The values below are calculated with revPBE+D3 in SIESTA and cover the maximum zone-centre phonon frequency without LO shift and mean nearest-neighbour distance of 11 crystals of two elements. Unlike the other columns, the mean atomic mass comes directly from the formula rather than from the calculations.

<table>
<tr><th>crystal</th><th>max. phonon at Γ, no LO shift (cm⁻¹)</th><th>mean atomic mass (u)</th><th>mean nearest-neighbour distance (Å)</th></tr>
<tr><td>LaI3 (P6_3/m)</td><td>121.7</td><td>130</td><td>3.3409</td></tr>
<tr><td>LaBr3 (P6_3/m)</td><td>164.7</td><td>95</td><td>3.1410</td></tr>
<tr><td>LaCl3 (P6_3/m)</td><td>260.7</td><td>61</td><td>2.9505</td></tr>
<tr><td>HgTe (wurtzite)</td><td>147.6</td><td>164</td><td>2.8326</td></tr>
<tr><td>HgSe (wurtzite)</td><td>179.5</td><td>140</td><td>2.6646</td></tr>
<tr><td>CdS (zinc blende)</td><td>249.7</td><td>72</td><td>2.5191</td></tr>
<tr><td>ZnSe (wurtzite)</td><td>226.0</td><td>72</td><td>2.4665</td></tr>
<tr><td>ZnS (wurtzite)</td><td>349.2</td><td>49</td><td>2.3363</td></tr>
<tr><td>ZnO (wurtzite)</td><td>519.5</td><td>41</td><td>2.0020</td></tr>
<tr><td>Cu2O (Pn-3m)</td><td>618.6</td><td>48</td><td>1.8640</td></tr>
<tr><td>BN (wurtzite)</td><td>1125.9</td><td>12</td><td>1.5640</td></tr>
</table>

The maximum zone-centre phonon frequency without LO shift ranges from 121.7 cm⁻¹ for LaI3 to 1125.9 cm⁻¹ for BN. Crystals with a higher maximum zone-centre phonon frequency without LO shift tend to have a lower mean atomic mass, although the trend is not strict. Compared with LaI3, HgTe has a higher maximum zone-centre phonon frequency without LO shift (147.6 cm⁻¹ against 121.7 cm⁻¹) but a higher mean atomic mass (164 u against 130 u), contrary to the trend. Moving one element down its group gives the series LaCl3 260.7 cm⁻¹, LaBr3 164.7 cm⁻¹, LaI3 121.7 cm⁻¹, and the maximum zone-centre phonon frequency without LO shift drops at each step.